**Calculated shortest interatomic distance and width of the top valence band for crystals with the rock-salt structure**

For 16 crystals with the rock-salt structure I computed the shortest interatomic distance and width of the top valence band with r2SCAN in the unnamed code, and the results are collected in the table below.

| crystal | shortest distance (Å) | top valence band width (eV) |
|---|---|---|
| MgSe | 2.736 | 2.5 |
| CaO | 2.397 | 1.2 |
| MgO | 2.104 | 1.8 |
| PbTe | 3.267 | 2.8 |
| AgCl | 2.773 | 2.4 |
| YN | 2.448 | 2.3 |
| NaI | 3.230 | 0.9 |
| PbSe | 3.089 | 3.2 |
| LiH | 2.003 | 5.5 |
| LaAs | 3.101 | 1.8 |
| SnTe | 3.185 | 4.0 |
| LiI | 3.009 | 1.3 |
| KF | 2.659 | 0.3 |
| SrO | 2.580 | 1.1 |
| NiO | 2.095 | 2.8 |
| LiF | 1.995 | 1.0 |

In this table the width of the top valence band and the shortest interatomic distance show no clear relation to each other. The series MgO 2.104 Å, CaO 2.397 Å, SrO 2.580 Å changes only one element, moving down a group, and the shortest interatomic distance increases each time. Looking at the shortest interatomic distance, the extremes are PbTe at 3.267 Å and LiF at 1.995 Å.